**Results for crystals that contain sulfur: effective electron mass and band gap**

We calculated the effective electron mass and band gap of 9 crystals that contain sulfur with optB86b-vdW, running VASP 6.6.1, and the values are set out in the table below.

```
crystal       structure  electron mass (mₑ)  band gap (eV)
TiSnS4            P-3m1                0.69          0.354
PtSnSe2S2            Pm                0.69          0.448
LiAuH2S2             Pm                0.25          0.735
ZnSnS2              R3m                0.43          0.925
WS2            P6_3/mmc                0.54          1.000
GaInS2            P-6m2                0.16          1.004
MgPbS2             P3m1                0.50          1.125
Zn2AlAgSe2S2       Fmm2                0.15          1.379
HfPbSO2          P4/mmm                0.18          1.452
```

Crystals with a larger effective electron mass tended to have a smaller band gap. This did not hold for WS2 and LiAuH2S2. The effective electron mass of WS2 was larger (0.54 mₑ against 0.25 mₑ), while its band gap was larger (1.000 eV against 0.735 eV). The mean effective electron mass was 0.60 mₑ for the 3 crystals that contain tin and 0.30 mₑ for the others.

These calculations said nothing about whether all the crystals could actually be made, and several existed only on paper.